Ionisation energy, minimum direct gap, mean nearest-neighbour distance and electron affinity for a set of films with (110) faces

Table 1 lists the ionisation energy, minimum direct gap, mean nearest-neighbour distance and electron affinity of 15 films with (110) faces, calculated at the HSE06 level with the unnamed plane-wave code.

| crystal | crystal structure | film | ionisation energy (eV) | minimum direct gap (eV) | mean nearest-neighbour distance (Å) | electron affinity (eV) |
|---|---|---|---|---|---|---|
| ZnCN2(110) | I-42d | 9.3 Å | 6.94 | 4.92 | 1.39 | 2.35 |
| Ca2Ge3O8(110) | C2/m | 5.1 Å | 8.04 | 4.92 | 1.83 | 3.17 |
| SrGeF6(110) | Fm-3m | 14.9 Å | 9.51 | 6.99 | 1.87 | 2.52 |
| Ti3Pb2O8(110) | C2/m | 10.6 Å | 6.20 | 4.14 | 1.93 | 2.37 |
| SnO2(110) | Pbcn | 7.3 Å | 8.44 | 3.18 | 1.99 | 5.30 |
| CuBSe2(110) | I-42d | 7.4 Å | 5.80 | 2.29 | 2.10 | 3.57 |
| Ba2Sn3O8(110) | C2/m | 17.1 Å | 5.87 | 3.70 | 2.12 | 2.27 |
| Cu2SiS3(110) | Cmc2_1 | 5.4 Å | 6.15 | 2.44 | 2.14 | 4.03 |
| Ba3ZnN2O(110) | P4/mmm | 11.5 Å | 2.74 | 1.34 | 2.26 | 1.40 |
| CdSiP2(110) | I-42d | 6.0 Å | 5.76 | 1.23 | 2.28 | 4.53 |
| Cd2SeS(110) | I-42d | 4.2 Å | 6.43 | 2.91 | 2.49 | 3.52 |
| HgZnTe2(110) | I-42d | 8.9 Å | 5.54 | 1.85 | 2.66 | 3.69 |
| In2GeTe(110) | I-42d | 9.0 Å | 4.92 | 1.32 | 2.69 | 3.63 |
| AuSbTe(110) | C2/c | 8.4 Å | 5.12 | 1.01 | 2.70 | 4.15 |
| Cs4TlCl5(110) | I4 | 15.1 Å | 5.67 | 5.17 | 3.30 | 0.68 |

At 3.30 Å, the mean nearest-neighbour distance of Cs4TlCl5(110) is the largest in the table. That of ZnCN2(110), 1.39 Å, is the smallest. There is a clear tendency for the ionisation energy to be lower in crystals whose mean nearest-neighbour distance is larger. For Cd2SeS(110) and CuBSe2(110), the trend does not hold: the mean nearest-neighbour distance is 2.49 Å for Cd2SeS(110) and 2.10 Å for CuBSe2(110), whereas the ionisation energy is 6.43 eV and 5.80 eV, respectively, so the ionisation energy of Cd2SeS(110) is higher. Similar mean nearest-neighbour distances do not guarantee similar ionisation energies: Ba3ZnN2O(110) and CdSiP2(110) have mean nearest-neighbour distances of 2.26 Å and 2.28 Å but ionisation energies of 2.74 eV and 5.76 eV.